**Calculated density, formation energy and mean nearest-neighbour distance of crystals of three elements**

Listed are 7 crystals of three elements together with their density, formation energy and mean nearest-neighbour distance. The numbers come from calculations with r2SCAN, run in VASP 6.6.1.

| crystal | structure | density (g/cm³) | formation energy (eV/atom) | mean nearest-neighbour distance (Å) |
|---|---|---|---|---|
| GaPt6Sb | P4/mmm | 17.9 | −0.33 | 2.7789 |
| ZrHf3Si4 | Pc | 9.0 | −0.89 | 2.5779 |
| CuAg3Br4 | Pm-3m | 6.3 | −0.45 | 2.8481 |
| Ga4BiSb3 | P-43m | 6.0 | −0.18 | 2.6728 |
| In6As5P | Pm | 5.4 | −0.39 | 2.6156 |
| ZnCN2 | R-3m | 4.1 | −0.15 | 1.4648 |
| Si5Sn2C | P-42m | 4.0 | 0.40 | 2.2018 |

At 0.40 eV/atom, Si5Sn2C tops the table in formation energy, while ZrHf3Si4 sits at the bottom with −0.89 eV/atom. The density mostly runs against the formation energy. Crystals whose formation energy is higher generally show a lower density. The trend does not hold for GaPt6Sb compared with CuAg3Br4. Although GaPt6Sb has the higher formation energy, −0.33 eV/atom against −0.45 eV/atom, its density of 17.9 g/cm³ is higher than the 6.3 g/cm³ of CuAg3Br4.